**Computed values of elastic constant C12 and density for crystals with the cubic perovskite structure**

For 7 crystals with the cubic perovskite structure, the elastic constant C12 and density were calculated with PBE in VASP, and the results are collected in the following table. It should be borne in mind that the mean atomic mass is determined by the chemical formula alone and was not calculated.

```json
[
  {"crystal": "RbPbBr3", "mean atomic mass (u)": 106, "C12 (GPa)": 6.26, "density (g/cm³)": 4.1},
  {"crystal": "RbHgCl3", "mean atomic mass (u)": 78, "C12 (GPa)": 20.07, "density (g/cm³)": 4.2},
  {"crystal": "PbZrO3", "mean atomic mass (u)": 69, "C12 (GPa)": 87.31, "density (g/cm³)": 7.8},
  {"crystal": "KHgCl3", "mean atomic mass (u)": 69, "C12 (GPa)": 20.25, "density (g/cm³)": 3.8},
  {"crystal": "MgTaO3", "mean atomic mass (u)": 51, "C12 (GPa)": 101.18, "density (g/cm³)": 6.6},
  {"crystal": "GeSnO3", "mean atomic mass (u)": 48, "C12 (GPa)": 87.92, "density (g/cm³)": 6.0},
  {"crystal": "InFeO3", "mean atomic mass (u)": 44, "C12 (GPa)": 127.35, "density (g/cm³)": 6.6}
]
```

Crystals with a higher elastic constant C12 tend to have a lower mean atomic mass. The tendency does not hold for MgTaO3 and GeSnO3. Here MgTaO3 has the higher elastic constant C12 (101.18 GPa, against 87.92 GPa for GeSnO3), but its mean atomic mass, 51 u, is higher than the 48 u found for GeSnO3. The elastic constant C12 ranges from 6.26 GPa for RbPbBr3 to 127.35 GPa for InFeO3.